Computed band gaps, crystals of space group P3m1

The table lists the band gaps of 13 crystals of space group P3m1, calculated with r2SCAN in the unnamed plane-wave code. The mean atomic mass follows directly from the formula and is not a calculated value.

```json
[
  {"crystal": "Al2BN3", "mean atomic mass (u)": 17.80, "band gap (eV)": 3.67},
  {"crystal": "ScAl7N8", "mean atomic mass (u)": 21.62, "band gap (eV)": 4.65},
  {"crystal": "CaAlSiH", "mean atomic mass (u)": 24.04, "band gap (eV)": 0.64},
  {"crystal": "GaAl3N4", "mean atomic mass (u)": 25.84, "band gap (eV)": 3.91},
  {"crystal": "GaAlN2", "mean atomic mass (u)": 31.18, "band gap (eV)": 3.39},
  {"crystal": "MgZn7O8", "mean atomic mass (u)": 38.12, "band gap (eV)": 1.54},
  {"crystal": "Ga4AsP3", "mean atomic mass (u)": 55.84, "band gap (eV)": 1.40},
  {"crystal": "YIn3N4", "mean atomic mass (u)": 61.17, "band gap (eV)": 0.67},
  {"crystal": "AlGa2As3", "mean atomic mass (u)": 65.20, "band gap (eV)": 1.27},
  {"crystal": "GaIn2P3", "mean atomic mass (u)": 65.38, "band gap (eV)": 0.95},
  {"crystal": "Cd2SeS", "mean atomic mass (u)": 83.96, "band gap (eV)": 1.22},
  {"crystal": "TiTeSe", "mean atomic mass (u)": 84.81, "band gap (eV)": 0.00},
  {"crystal": "Cd2S", "mean atomic mass (u)": 85.63, "band gap (eV)": 0.29}
]
```

Crystals with a larger band gap mostly have a lower mean atomic mass. An exception: Ga4AsP3 has a larger band gap than CaAlSiH (1.40 eV against 0.64 eV), and still its mean atomic mass of 55.84 u is higher than that of CaAlSiH, 24.04 u. The mean band gap is 3.26 eV among the 5 crystals that contain nitrogen and 0.91 eV among the rest.